**Crystals that contain gallium: formation energy, bulk modulus, elastic constant C11 and transverse speed of sound**

For 11 crystals that contain gallium we calculated formation energy, bulk modulus, elastic constant C11 and transverse speed of sound with MACE-MPA-0, using MACE 0.3.16, and collected the results in the table.

```
crystal     structure  formation energy (eV/atom)  bulk modulus (GPa)  C11 (GPa)  transverse speed of sound (km/s)
NaGaSe2         I-42d                      -0.873                28.0       60.7                             1.470
ZnAlGaSe4         I-4                      -0.753                41.6       61.2                             2.311
TbZn2Ga       Heusler                      -0.295                56.1       71.3                             0.778
Ga6Sb2P3N        P3m1                      -0.151                62.8       79.3                             2.013
Y2Ga5In        I4/mmm                      -0.508                62.4      114.4                             2.412
Mn2AlGaSn2       P4mm                      -0.078                66.1      116.9                             2.382
Sc6Ga2O         Fm-3m                      -0.998                77.7      123.8                             3.365
Al3GaS6            R3                      -0.873                93.8      159.6                             3.521
Ga4Fe           Im-3m                      -0.222                92.2      166.6                             3.091
Zn2Ga3InO8       R-3m                      -1.847               158.8      262.3                             3.376
Lu3GaO6            R3                      -3.322               157.8      280.9                             2.749
```

Of all entries, Zn2Ga3InO8 has the highest bulk modulus (158.8 GPa) and NaGaSe2 the lowest bulk modulus (28.0 GPa). The elastic constant C11 and the bulk modulus tend to rise together: a higher elastic constant C11 usually comes with a higher bulk modulus. The tendency does not hold for Y2Ga5In and Ga6Sb2P3N. The elastic constant C11 of Y2Ga5In is higher, at 114.4 GPa against 79.3 GPa, but its bulk modulus is lower: 62.4 GPa against 62.8 GPa. For the 3 crystals that contain oxygen, the mean bulk modulus is 131.4 GPa. For all other crystals it is 62.9 GPa.